**Results for crystals that contain cadmium: band gaps**

Here are 12 crystals that contain cadmium with their band gaps, calculated with PBEsol using VASP 6.6.1. As for the mean atomic mass, that is taken from the formula rather than calculated.

| crystal | structure | band gap (eV) | mean atomic mass (u) |
|---|---|---|---|
| Cd3SiO5 | P4/nmm | 0.96 | 49.5 |
| CaZnCdSb2 | P3m1 | 0.00 | 92.3 |
| ZnCdC2N4 | R-3m | 2.13 | 32.2 |
| CdCo6Cu2Si3 | Cmmm | 0.00 | 56.4 |
| ZnAl4CdO8 | Cm | 1.98 | 29.6 |
| V2CdSe4 | spinel | 0.00 | 75.7 |
| In2CdSnAsP3 | Cm | 0.23 | 78.6 |
| CdTiO3 | Pna2_1 | 2.38 | 41.7 |
| La2CdPtGe2 | P-6m2 | 0.00 | 121.8 |
| MgZnCdO3 | Imm2 | 0.71 | 41.7 |
| Mg2ZnCdO4 | Cm | 0.68 | 36.3 |
| Zn3Cd3Te5S | Cm | 0.60 | 100.3 |

There is a tendency for a higher mean atomic mass to come with a smaller band gap. Compare Zn3Cd3Te5S with CdCo6Cu2Si3. The mean atomic mass of Zn3Cd3Te5S is higher (100.3 u against 56.4 u), and still its band gap of 0.60 eV is larger than that of CdCo6Cu2Si3, which is 0.00 eV. Averaged over the 5 crystals that contain oxygen, the band gap comes to 1.34 eV. For the rest it is 0.42 eV.